Listed below are 7 crystals that contain phosphorus with their mean nearest-neighbour distance, band gap and density, calculated in VASP 6.6.1 at the r2SCAN level. The mean atomic mass is taken from the formula, not calculated.

```
crystal,structure,mean nearest-neighbour distance (Å),mean atomic mass (u),band gap (eV),density (g/cm³)
CuAg2PSe4,I-4,2.37,78,0.6,5.58
LaPd2AsP,I4mm,2.58,92,0.0,8.15
SnPbPBr,P2/m,2.93,109,0.0,6.36
SiP2C,P2/m,1.91,26,0.0,3.06
In4Sb3P,Amm2,2.71,107,0.0,5.43
MoP,I4_1md,2.45,63,0.0,7.29
ZrCuSiP,P4/nmm,2.51,53,0.0,5.83
```

SnPbPBr shows the largest mean nearest-neighbour distance in the table, 2.93 Å. The smallest mean nearest-neighbour distance, 1.91 Å, belongs to SiP2C. In most cases, a higher mean atomic mass goes with a larger mean nearest-neighbour distance. The tendency does not hold for CuAg2PSe4 compared with ZrCuSiP. Although the mean atomic mass of CuAg2PSe4 is higher, at 78 u against 53 u, its mean nearest-neighbour distance of 2.37 Å is smaller than the 2.51 Å of ZrCuSiP.

The calculations say nothing about whether every crystal here can be made. Some have so far existed only on paper.